### Crystals that contain niobium: calculated mean nearest-neighbour distance and Debye temperature

The following table gives the mean nearest-neighbour distance and Debye temperature of 9 crystals that contain niobium, as calculated with MACE-MPA-0 in MACE 0.3.16.

```
crystal,structure,mean nearest-neighbour distance (Å),elastic Debye temperature (K)
K2TaNbO6,P4/mmm,2.1847,609
Sr2ScNbO6,P4/mmm,2.1610,571
Nb6AlSiC4,P-6m2,2.3018,553
Nb3CN2,Amm2,2.0964,497
Hf3Nb2O10,I4/mmm,2.1883,495
Ba2NbAsO6,P4/mmm,2.2008,434
Ta5NbC3,Cm,2.1854,399
ZrHfTiNbO8,Pm,2.0097,394
Nb3Co3Ru5Mo,Pmm2,2.6646,374
```

The largest mean nearest-neighbour distance in the table was found for Nb3Co3Ru5Mo (2.6646 Å), the smallest for ZrHfTiNbO8 (2.0097 Å). Ordering the crystals by mean nearest-neighbour distance did not bring their Debye temperature into any evident pattern.